The table below gives the isotopically pure lattice thermal conductivity at 300 K, elastic constant C12 and volume per atom of 10 crystals that contain magnesium, all calculated with PET-OMat-S+D3(BJ) in UPET.

| crystal | structure | lattice thermal conductivity at 300 K, single isotopes (W/(m K)) | C12 (GPa) | volume per atom (Å³) |
|---|---|---|---|---|
| MgZn2Te2Se | I-4m2 | 7 | 22.1 | 27.749 |
| RbMgSb | P4/nmm | 3 | 8.8 | 32.863 |
| Mg2PI | R-3m | 3 | 28.5 | 22.685 |
| Mg4ZnO5 | I4/mmm | 20 | 65.9 | 9.474 |
| MgO | rock salt | 61 | 85.3 | 9.336 |
| Mg3TeSe2 | I-4m2 | 7 | 28.1 | 28.099 |
| Mg3PbSe4 | P-43m | 1 | 38.1 | 28.983 |
| MgCu2GeTe4 | I-42m | 4 | 45.2 | 27.834 |
| CsMgSb | P4/nmm | 2 | 9.3 | 35.231 |
| Mg3HgSe4 | P-43m | 2 | 44.5 | 26.714 |

In this table the highest elastic constant C12 belongs to MgO (85.3 GPa) and the lowest to RbMgSb (8.8 GPa). A larger volume per atom generally goes with a lower elastic constant C12 in this table, with some exceptions. One exception is Mg3PbSe4: its volume per atom of 28.983 Å³ is larger than the 27.749 Å³ of MgZn2Te2Se, but its elastic constant C12, 38.1 GPa, is higher than that of MgZn2Te2Se, 22.1 GPa.